Each row of the table is one of 12 crystals of space group Pmmn, and the columns give the mean nearest-neighbour distance, formation energy and density. These values were obtained by calculation with PET-MAD-S 1.6 in UPET 0.3.1.

```
crystal    mean nearest-neighbour distance (Å)  formation energy (eV/atom)  density (g/cm³)
TiTa                                    2.7715                       0.090           10.739
TiNb                                    2.7269                       0.095            6.567
TiV                                     2.5710                       0.139            5.429
ZrTiSi4                                 2.5266                      −0.594            4.507
Li2BrF                                  2.2101                      −2.337            3.226
Sc4AlInN6                               2.1548                      −1.649            5.064
Ti2CN                                   2.1272                      −1.567            5.119
Ti2NbN3                                 2.1200                      −1.715            6.420
ScAlN2                                  2.0643                      −1.782            4.235
RbAlF4                                  1.9749                      −3.671            3.823
OsB2                                    1.9558                      −0.256           12.737
WMoB8                                   1.8711                      −0.193            7.217
```

In this table, density and formation energy tend to move in the same direction, with a higher density in most cases pairing with a higher formation energy. The trend breaks for OsB2 and TiV: OsB2 has a higher density (12.737 g/cm³, against 5.429 g/cm³ for TiV), but the formation energy of OsB2 is lower, at −0.256 eV/atom against 0.139 eV/atom.